**Work function, density of states near the Fermi level and surface energy in films with (001) faces**

The table holds the work function, density of states near the Fermi level and surface energy of 21 films with (001) faces. All values are my own calculations with PBEsol, run in GPAW.

| crystal | crystal structure | film | work function (eV) | DOS within 0.2 eV of the Fermi level (states/eV per atom) | surface energy (J/m²) |
|---|---|---|---|---|---|
| Li4RhH4(001) | I4/m | 6.0 Å | 3.199 | 0.18 | 0.718 |
| Ti2NbN3(001) | Immm | 9.1 Å | 3.516 | 0.43 | 2.744 |
| TiSiGe(001) | P2/c | 8.6 Å | 3.954 | 0.70 | 1.911 |
| In(001) | I4/mmm | 15.7 Å | 4.004 | 0.47 | 0.513 |
| Nb5Te4(001) | I4/m | 5.5 Å | 4.142 | 0.74 | 1.244 |
| HfC(001) | rock salt | 20.7 Å | 4.150 | 0.12 | 1.962 |
| PtSn4(001) | Ccce | 6.4 Å | 4.266 | 0.50 | 0.762 |
| VC(001) | rock salt | 12.3 Å | 4.316 | 0.54 | 1.485 |
| TaNb2Al9(001) | Immm | 17.2 Å | 4.382 | 0.34 | 2.139 |
| CoReSi2(001) | P2_1 | 9.3 Å | 4.471 | 0.76 | 2.737 |
| Al2CoNi(001) | P2_1 | 9.1 Å | 4.481 | 0.63 | 2.733 |
| NiSi(001) | Pmmn | 18.7 Å | 4.590 | 0.36 | 2.138 |
| GaPd2(001) | Pnma | 15.6 Å | 4.607 | 0.40 | 1.698 |
| Sn4S5(001) | I4/m | 5.5 Å | 4.631 | 0.41 | 0.198 |
| PdSi(001) | Pnma | 15.2 Å | 4.686 | 0.37 | 1.801 |
| Ni2Cu3(001) | C2/m | 15.9 Å | 4.818 | 0.88 | 2.596 |
| Pd3Ir2(001) | Immm | 13.6 Å | 4.989 | 1.50 | 2.116 |
| CoRh(001) | P2/m | 18.9 Å | 5.115 | 1.52 | 2.285 |
| Co2MoB4(001) | Immm | 18.5 Å | 5.123 | 0.35 | 2.663 |
| Au(001) | fcc | 8.3 Å | 5.179 | 0.32 | 1.187 |
| Pt(001) | fcc | 15.7 Å | 5.763 | 1.83 | 2.205 |

I see no clear relation between the work function and the surface energy in this table. Of all entries, Pt(001) comes out with the largest work function (5.763 eV), while Li4RhH4(001) has the smallest (3.199 eV).